# Computed mean nearest-neighbour distance and minimum direct gap of films that contain aluminium

The following table summarizes calculated mean nearest-neighbour distance and minimum direct gap for 8 films that contain aluminium. The calculations employed PBEsol as implemented in VASP 6.6.1.

```
crystal              crystal structure                    film  mean nearest-neighbour distance (Å)  minimum direct gap (eV)
AlGa4Sb5(100)                     Imm2                   4.3 Å                                 2.61                      1.2
AlGa4P5(11-20)                     R3m                   7.7 Å                                 2.33                      1.6
AlGaInP3(010)                     Imm2                   4.0 Å                                 2.33                      1.6
Y2AlInN4(11-20)                   P3m1                   7.2 Å                                 2.03                      1.2
Al3Ga5In2N10(11-20)                  –  8 Å, In at the surface                                 1.90                      1.4
Al3InO6(0001)                        –  9 Å, In at the surface                                 1.84                      2.0
Al2O3(0001)                          –  9 Å, Al at the surface                                 1.80                      4.9
AlBN2(11-20)                      P3m1                  12.8 Å                                 1.58                      2.0
```

In general, the minimum direct gap is smaller where the mean nearest-neighbour distance is larger, although the relation is not strict. A counterexample is given by AlGa4P5(11-20) and Y2AlInN4(11-20). With a mean nearest-neighbour distance of 2.33 Å, AlGa4P5(11-20) exceeds Y2AlInN4(11-20) (2.03 Å) in this respect, but its minimum direct gap, 1.6 eV, is larger than the 1.2 eV found for Y2AlInN4(11-20). Of all entries, AlGa4Sb5(100) shows the largest mean nearest-neighbour distance, 2.61 Å, whereas the mean nearest-neighbour distance of AlBN2(11-20), 1.58 Å, is the smallest.